### Calculated values of mean nearest-neighbour distance and density, crystals of space group Pmna

Values of mean nearest-neighbour distance and density were calculated for 6 crystals of space group Pmna using r2SCAN in VASP and are tabulated here. Unlike the other columns, the mean atomic mass follows from the formula alone.

```
crystal,mean nearest-neighbour distance (Å),mean atomic mass (u),density (g/cm³)
SnSb,3.08,120.23,7.03
InSb,3.03,118.29,6.97
GeSn,2.57,95.67,5.54
TaPb2BiO6,2.15,90.03,9.87
SrGaSi,2.69,61.81,4.31
SiGe,2.38,50.36,3.92
```

There is a positive tendency: where the mean atomic mass is higher, the mean nearest-neighbour distance is usually larger. The tendency does not hold for GeSn and SrGaSi. Although GeSn has a higher mean atomic mass (95.67 u against 61.81 u), its mean nearest-neighbour distance is smaller (2.57 Å against 2.69 Å). Across the table, SnSb is at the top end of the mean nearest-neighbour distance range with 3.08 Å, and TaPb2BiO6 is at the bottom end with 2.15 Å.